Here we look at 7 sheets that contain vanadium. Their net spin moment per atom and work function were calculated with PBE+D3(BJ), using GPAW, and are given in the table.

| crystal | form | net moment per atom (μB) | work function (eV) |
|---|---|---|---|
| VInSe4 | single layer | 0.076 | 5.618 |
| VSnS4 | 3 layers | 0.122 | 6.001 |
| VPtTe2Se2 | 2 layers | 0.141 | 4.589 |
| VSnSe2S2 | 2 layers | 0.142 | 5.572 |
| TiVTe4 | 2 layers | 0.203 | 4.791 |
| VTe2 | 2 layers | 0.228 | 4.577 |
| VMn3O8 | single layer | 0.833 | 6.539 |

The largest work function we found belongs to VMn3O8, at 6.539 eV. The smallest belongs to VTe2, at 4.577 eV. Comparing the work function with the net spin moment per atom does not show a clear pattern for these crystals. The 3 crystals that contain tellurium have a mean work function of 4.652 eV, compared with 5.933 eV for the others.